Shear modulus, minimum optical phonon frequency, volume per atom and Debye temperature for crystals that contain titanium

Here we look at 12 crystals that contain titanium. Their shear modulus, minimum optical phonon frequency, volume per atom and Debye temperature were calculated with PET-OMat-S, using UPET 0.3.1, and are collected in the table.

| crystal | shear modulus (GPa) | min. optical phonon at Γ (cm⁻¹) | volume per atom (Å³) | elastic Debye temperature (K) |
|---|---|---|---|---|
| TiNbAlMo (F-43m) | 39.19 | 160.8 | 16.544 | 321.29 |
| ZrTiW2Si4 (Pmm2) | 48.89 | 43.1 | 15.798 | 327.41 |
| Ti3AlRu2 (P4/mmm) | 69.79 | 116.1 | 15.077 | 430.67 |
| TiNbAl3NiRu4 (Amm2) | 94.16 | 89.2 | 14.122 | 470.05 |
| Ti2SnB (P6_3/mmc) | 76.76 | 66.8 | 16.163 | 474.96 |
| TiWN (Pmn2_1) | 126.75 | 122.5 | 12.184 | 486.36 |
| HfTiVN3 (P3m1) | 137.28 | 121.1 | 10.123 | 606.47 |
| TiVSi4 (Amm2) | 83.39 | 174.5 | 13.734 | 611.79 |
| Mg2TiGeO6 (R3) | 81.90 | 185.8 | 10.333 | 668.01 |
| Ti3NbN4 (P4/mmm) | 140.46 | 122.5 | 10.024 | 740.94 |
| Ti4CN3 (I4/mmm) | 176.37 | 206.1 | 9.763 | 896.39 |
| Ti3CN2 (C2/m) | 178.09 | 173.1 | 9.801 | 901.72 |

On the whole, the Debye temperature decreases as the volume per atom increases. Check Ti2SnB and Ti3AlRu2 for yourself. Ti2SnB has the larger volume per atom (16.163 Å³, against 15.077 Å³ for Ti3AlRu2), yet its Debye temperature (474.96 K) is higher than that of Ti3AlRu2 (430.67 K).

It is worth remembering that calculations like these do not show which of the crystals can be made. Some exist only on paper.